Quantum ESPRESSO calculations with PBE gave the mean nearest-neighbour distance and band gap of the 9 crystals that contain gallium tabulated below. The mean atomic mass is taken from the formula, not from any calculation.

\begin{tabular}{lrrr}
\hline
crystal & mean nearest-neighbour distance (Å) & mean atomic mass (u) & band gap (eV) \\
\hline
Al7GaN8 (Pm) & 1.90 & 23.17 & 3.7 \\
ScGaCu2O4 (P312) & 1.91 & 38.22 & 1.5 \\
Al2GaInN4 (P222\_1) & 1.95 & 36.82 & 1.8 \\
Ga2AsN (Pmn2\_1) & 2.11 & 57.09 & 0.0 \\
Ga3In2As3N2 (Imm2) & 2.32 & 69.16 & 0.0 \\
Zr4AlGaC2 (P-6m2) & 2.48 & 60.70 & 0.0 \\
Al2GaAs3 (I-4m2) & 2.48 & 58.08 & 1.1 \\
GaIn2Sb3 (Cmc2\_1) & 2.75 & 110.77 & 0.0 \\
LaGa2 (P6/mmm) & 2.78 & 92.79 & 0.0 \\
\hline
\end{tabular}

Crystals with a larger mean nearest-neighbour distance mostly have a higher mean atomic mass. Al2GaAs3 and Ga3In2As3N2 run against the tendency. Al2GaAs3 has the larger mean nearest-neighbour distance, 2.48 Å against 2.32 Å, yet the lower mean atomic mass, 58.08 u against 69.16 u. The mean nearest-neighbour distance is largest for LaGa2 and smallest for Al7GaN8, at 2.78 Å and 1.90 Å.